### Crystals that contain nickel and their net spin moment per atom and degree of spin polarisation near the Fermi level

Here are 13 crystals that contain nickel. The columns show net spin moment per atom and degree of spin polarisation near the Fermi level. These are calculated values. The method is LDA, and the program is CP2K.

```
crystal        structure  net moment per atom (μB)  degree of spin polarisation (%)
Co2Ni2SiGe          P3m1                       0.0                                9
Fe2Ni             I4/mmm                       1.8                               17
LaNi5             P6/mmm                       0.2                               23
Ni2PbO3             Cmmm                       0.1                               23
Fe3Ni             I4/mmm                       2.0                               44
Fe5Co2Ni3           P2/m                       1.8                               52
MnNiP              P-62m                       0.8                               64
MnNi           CsCl type                       2.2                               65
CoNi2          CdI2 type                       1.0                               73
MnNiSeS           Pmc2_1                       0.8                               78
FeNiSb      half-Heusler                       1.2                               79
FeNi           CsCl type                       1.7                               80
NaNiO2              C2/m                       0.2                               93
```

The top value of the net spin moment per atom belongs to MnNi: 2.2 μB. The bottom value belongs to Co2Ni2SiGe: 0.0 μB. Compare the degree of spin polarisation near the Fermi level with the net spin moment per atom. No clear pattern appears. Split the table into two groups. The 5 crystals that contain iron have a mean net spin moment per atom of 1.7 μB. The rest average 0.7 μB.